Calculations with PBEsol in GPAW were carried out for 9 films that contain nickel. The resulting work function, surface energy and density of states near the Fermi level are summarized in the table.

```
crystal             crystal structure    film  work function (eV)  surface energy (J/m²)  DOS within 0.2 eV of the Fermi level (states/eV per atom)
CoNiB2(100)                    Pmn2_1   7.4 Å               5.356                  3.143                                                        0.6
VNi2(001)                        Immm  11.3 Å               5.005                  3.078                                                        1.2
FeNiB2(010)                      Amm2   7.1 Å               4.825                  3.321                                                        0.6
NiAuPdSn(11-20)                  P3m1   8.0 Å               4.737                  1.187                                                        0.6
Co2NiMo2Si4(11-20)               P3m1   7.5 Å               4.733                  2.204                                                        0.7
TlNi2S2(100)                   I4/mmm   7.4 Å               4.644                  0.518                                                        1.0
NiPdSi2(100)                   Pmn2_1   5.1 Å               4.587                  1.722                                                        0.4
HfNiSiGe(010)                  P2_1/m   3.7 Å               4.527                  1.768                                                        0.8
ZnNiSn2(10-10)                  P-3m1   3.6 Å               4.324                  0.901                                                        0.7
```

In most cases, the surface energy is higher where the work function is larger. An exception to this tendency is provided by NiAuPdSn(11-20) and HfNiSiGe(010): NiAuPdSn(11-20) has the larger work function of the two (4.737 eV against 4.527 eV), yet its surface energy (1.187 J/m²) is lower than that of HfNiSiGe(010) (1.768 J/m²).